### The maximum shift of a host atom, gap between filled and empty levels and outward shift of the neighbours of point defects in crystals that contain tellurium

The following table holds results for 7 point defects in crystals that contain tellurium, namely their maximum shift of a host atom, gap between filled and empty levels and outward shift of the neighbours. These were computed with PBEsol in VASP 6.6.1.

```
crystal,crystal structure,defect,max. shift of a host atom (Å),gap between filled and empty levels (eV),mean outward shift of neighbours (Å)
Cd3Te2Se,P3m1,"Te-on-Se antisite (site 2 of 2), cell of 36 atoms",0.158,0.363,0.132
ZnCdTe2,P-4m2,"Cd-on-Te antisite, cell of 32 atoms",0.819,0.298,-0.075
CdPb3Te2Se2,R-3m,"Se-on-Pb antisite (next to 6 Se), cell of 32 atoms",0.383,0.289,-0.144
Sb2Te2Se,–,"Se vacancy, sheet, cell of 34 atoms",0.065,0.257,-0.060
Hg2TeSe,R3m,"Te vacancy, cell of 27 atoms",0.858,0.098,-0.439
Tl8Te3SeS4,Cmm2,"Se-on-S antisite (site 1 of 3), cell of 32 atoms",0.060,0.000,0.018
WTeSe,–,"W-on-Te antisite, sheet, cell of 36 atoms",0.176,0.000,0.002
```

As a general tendency, the maximum shift of a host atom and the outward shift of the neighbours move in opposite directions: crystals whose maximum shift of a host atom is larger usually have a smaller outward shift of the neighbours. This does not hold for the Te-on-Se antisite in Cd3Te2Se and the Se vacancy in Sb2Te2Se. Although the Te-on-Se antisite in Cd3Te2Se has the larger maximum shift of a host atom of the two (0.158 Å against 0.065 Å), its outward shift of the neighbours is larger, at 0.132 Å against -0.060 Å. At 0.858 Å, the maximum shift of a host atom of the Te vacancy in Hg2TeSe is the largest in this set, while the Se-on-S antisite in Tl8Te3SeS4 has the smallest maximum shift of a host atom, 0.060 Å.